## Computed Young's modulus, Debye temperature and volume per atom of crystals that contain fluorine

Listed below are 10 crystals that contain fluorine together with their Young's modulus, Debye temperature and volume per atom. The values come from PET-OMAD-S calculations performed in UPET. Unlike the other columns, the mean atomic mass is obtained from the formula rather than from the calculations.

\begin{tabular}{lrrrr}
\hline
crystal & Young's modulus (GPa) & elastic Debye temperature (K) & volume per atom (Å³) & mean atomic mass (u) \\
\hline
CsF (rock salt) & 29 & 170 & 26.275 & 75.95 \\
SrAgTeF (P4/nmm) & 56 & 215 & 21.878 & 85.52 \\
RbF (rock salt) & 38 & 230 & 22.096 & 52.23 \\
KF (rock salt) & 45 & 329 & 18.706 & 29.05 \\
BaSr3F8 (Pm-3m) & 80 & 338 & 16.778 & 46.01 \\
HfSF2 (P4/mmm) & 121 & 369 & 20.392 & 62.14 \\
SrCaF4 (P4/mmm) & 99 & 429 & 14.572 & 33.95 \\
Li2NbF6 (P-31m) & 81 & 434 & 10.770 & 24.53 \\
NaF (rock salt) & 77 & 476 & 12.550 & 20.99 \\
LiF (rock salt) & 138 & 754 & 8.015 & 12.97 \\
\hline
\end{tabular}

The Young's modulus is highest for LiF and lowest for CsF, with values of 138 GPa and 29 GPa respectively. In general, the Debye temperature rises with the Young's modulus, though not in every case.

A case that does not fit is the comparison of HfSF2 (Young's modulus 121 GPa, Debye temperature 369 K) with NaF (Young's modulus 77 GPa, Debye temperature 476 K), where the higher Young's modulus is accompanied by a lower Debye temperature. Going down the group, the Young's modulus falls with every step (LiF 138 GPa, NaF 77 GPa, KF 45 GPa, RbF 38 GPa, CsF 29 GPa).